This table covers 15 crystals that contain oxygen. Their mean nearest-neighbour distance and density were calculated in MACE 0.3.16 at the MACE-MPA-0 level. Unlike the other columns, the mean atomic mass follows directly from the formula.

| crystal | structure | mean nearest-neighbour distance (Å) | density (g/cm³) | mean atomic mass (u) |
|---|---|---|---|---|
| CeH3C3O6 | R3m | 1.294 | 3.31 | 21.17 |
| SiGe3O8 | C2 | 1.708 | 3.25 | 31.16 |
| ScGaSiGeO7 | P1 | 1.760 | 4.23 | 29.76 |
| Hf2SiGeO8 | Immm | 1.874 | 7.59 | 48.81 |
| Ni2O3 | R-3c | 1.935 | 5.94 | 33.08 |
| TiSnO4 | P-4m2 | 1.969 | 5.72 | 38.43 |
| ZrTiZn2O6 | R3 | 1.982 | 5.31 | 36.58 |
| GdGa3O6 | R3 | 1.988 | 6.90 | 46.24 |
| KTi2TaO6 | P4mm | 2.003 | 4.70 | 41.18 |
| Li2MgNb2O7 | I4/mmm | 2.050 | 3.82 | 28.00 |
| NdGaO3 | Pnma | 2.079 | 7.27 | 52.39 |
| LuTaPb2O6 | R3 | 2.118 | 9.24 | 86.63 |
| SrTiNbSnO6 | F-43m | 2.171 | 5.61 | 44.31 |
| Y4S5O | P2_12_12 | 2.515 | 3.92 | 53.19 |
| SrBiBrO2 | Cmcm | 2.529 | 6.12 | 81.70 |

- Of all entries, LuTaPb2O6 has the highest density, at 9.24 g/cm³, and SiGe3O8 the lowest, at 3.25 g/cm³.
- As the density rises, the mean atomic mass mostly rises too, though not in every case.
- Despite a density of 5.94 g/cm³, higher than the 3.92 g/cm³ of Y4S5O, Ni2O3 has a mean atomic mass of 33.08 u, which is lower than the 53.19 u of Y4S5O.
- The volume per atom of Y4S5O, 22.56 Å³, exceeds that of Ni2O3, 9.25 Å³. This is why Y4S5O is the less dense crystal, even with heavier atoms.